**Computed bulk modulus and lattice parameter a, crystals of space group P-3m1 that contain cadmium**

This table gives calculated bulk modulus and lattice parameter a of 20 crystals of space group P-3m1 that contain cadmium. The calculations were done with PET-OMAD-S in UPET 0.3.1.

```
crystal   bulk modulus (GPa)   a (Å)
BaCd2Sb2                  40  4.7733
CdPb2S3                   62  4.0438
BaCd2P2                   54  4.3753
Ca3Tl2Cd                  35  5.3745
Ca3Cd2Hg                  37  5.3006
Cd2SnS3                   70  3.9178
Ca3CdHg2                  38  5.2759
BaCd2As2                  47  4.5064
CaCd2Sb2                  44  4.6332
Ba3Zn2Cd                  23  5.7295
Cd5PbSe6                  62  4.0359
Cd6SeS5                   76  3.8475
Ba3ZnCd2                  23  5.8042
CdPb2Se3                  54  4.1881
CaCd2P2                   61  4.2493
Cd3Pd2                   100  4.4992
Al2CdPt                   58  4.2410
CaCd2As2                  54  4.3761
SrCd2As2                  52  4.4380
CdPb2Te3                  43  4.4353
```

Crystals with larger lattice parameters a mostly have lower bulk moduli. The trend does not always hold. Cd3Pd2 has a larger lattice parameter a than CdPb2Se3 (4.4992 Å against 4.1881 Å), yet its bulk modulus is higher: 100 GPa compared with 54 GPa. BaCd2As2 and Cd3Pd2 have nearly the same lattice parameter a (4.5064 Å and 4.4992 Å) but clearly different bulk moduli (47 GPa and 100 GPa).